### Values of distance to the site's neighbours and change in volume per atom across point defects in crystals that contain cadmium

Below are calculated distance to the site's neighbours and change in volume per atom for 9 point defects in crystals that contain cadmium. The method throughout is PBE+D3(BJ), and the code is Quantum ESPRESSO 7.5.

| crystal | crystal structure | defect | mean distance to neighbours (Å) | change in volume (%) |
|---|---|---|---|---|
| Cd2HgTe2Se | P3m1 | 25% As | 2.6172 | -4.087 |
| Cd6TeS5 | P3m1 | 16.7% Li | 2.4592 | -3.231 |
| Cd4TeSe3 | Cm | 25% Sb | 2.8128 | -2.724 |
| Cd2SeS | P3m1 | 25% Ga | 2.5090 | -1.917 |
| Cd2Hg2I5Cl3 | Pmm2 | Au-doped, cell of 24 atoms | 2.7341 | -1.296 |
| CdI2 | P3m1 | 4.17% Se | 2.7183 | -1.195 |
| Mg3Zn2CdO6 | P3m1 | 16.7% N | 2.1355 | 0.206 |
| CdSn5O6 | Pmm2 | 16.7% N | 2.2140 | 1.198 |
| MgCdI2Br2 | Pmm2 | 25% Te | 2.7750 | 1.302 |

Of all the entries, Cd4TeSe3 with 25% Sb has the largest distance to the site's neighbours, at 2.8128 Å, and Mg3Zn2CdO6 with 16.7% N has the smallest, at 2.1355 Å. As far as this table goes, the change in volume per atom and the distance to the site's neighbours are not related in any obvious way. If we take only the 3 crystals that contain iodine, the distance to the site's neighbours averages 2.7425 Å. Over the remaining crystals it averages 2.4579 Å.